Lattice parameter a and density of states near the Fermi level across crystals of space group P4/mmm that contain iridium

Tabulated are calculated lattice parameter a and density of states near the Fermi level (LDA, Quantum ESPRESSO) for 9 crystals of space group P4/mmm that contain iridium.

```
crystal,a (Å),DOS within 0.2 eV of the Fermi level (states/eV per atom)
Pt3Ir,2.74,1.6
Co2IrSi3,2.83,0.7
Mn6NiIrN2,3.66,1.2
NbCu2Ir,3.69,0.9
NbIrRu2,3.84,0.9
NiIrSi4,3.89,0.2
TaCuIr2,3.94,0.2
NbAl2Ir,3.94,0.5
Al2Ir,4.22,0.3
```

The lattice parameter a barely separates NbIrRu2 (3.84 Å) from NiIrSi4 (3.89 Å), whereas the density of states near the Fermi level does: 0.9 states/eV per atom against 0.2 states/eV per atom. Lattice parameter a and density of states near the Fermi level tend to move in opposite directions across the table. An exception is NbCu2Ir: its lattice parameter a is larger than that of Co2IrSi3 (3.69 Å against 2.83 Å), yet its density of states near the Fermi level is higher (0.9 states/eV per atom against 0.7 states/eV per atom).